**Summary of maximum atomic spin moment, maximum shift of a host atom and gap between filled and empty levels in point defects in crystals that contain oxygen**

For 8 point defects in crystals that contain oxygen, we calculated the maximum atomic spin moment, maximum shift of a host atom and gap between filled and empty levels with r2SCAN, using the unnamed plane-wave code, and collect the results here.

```
crystal     crystal structure                                      defect  max. spin moment of an atom (μB)  max. shift of a host atom (Å)  gap between filled and empty levels (eV)
YAlO3                     R32                Al vacancy, cell of 39 atoms                              0.43                          1.115                                       0.1
Ba2MnMoO6               Fm-3m            H interstitial, cell of 31 atoms                              4.07                          0.384                                       0.0
LuScTa2O8                  C2  Ta vacancy (site 1 of 2), cell of 23 atoms                              1.11                          0.332                                       0.1
Li3BiO4                  P2/c  Li vacancy (site 2 of 3), cell of 31 atoms                              0.19                          0.261                                       0.0
Y2Ti2O7                 Fd-3m           Li interstitial, cell of 45 atoms                              0.18                          0.223                                       0.4
ZrHf3O8                  Pmm2  Hf vacancy (site 2 of 2), cell of 23 atoms                              0.74                          0.220                                       0.7
Li2TaNbO6                  R3  Li vacancy (site 1 of 2), cell of 39 atoms                              0.14                          0.151                                       0.0
Li3Al2GaO6               C2/m  Li vacancy (site 1 of 2), cell of 47 atoms                              0.12                          0.111                                       0.0
```

- The largest maximum shift of a host atom in the table belongs to the Al vacancy in YAlO3 (1.115 Å), the smallest to the Li vacancy in Li3Al2GaO6 (0.111 Å).
- Looking across the table, maximum atomic spin moment and maximum shift of a host atom mostly move together, a larger maximum atomic spin moment usually meaning a larger maximum shift of a host atom.
- Despite a maximum atomic spin moment of 1.11 μB, larger than the 0.43 μB of the Al vacancy in YAlO3, the Ta vacancy in LuScTa2O8 has a maximum shift of a host atom of 0.332 Å, which is smaller than the 1.115 Å of the Al vacancy in YAlO3.
- Mean maximum shift of a host atom: 0.174 Å for the 3 crystals that contain lithium, 0.455 Å for the others.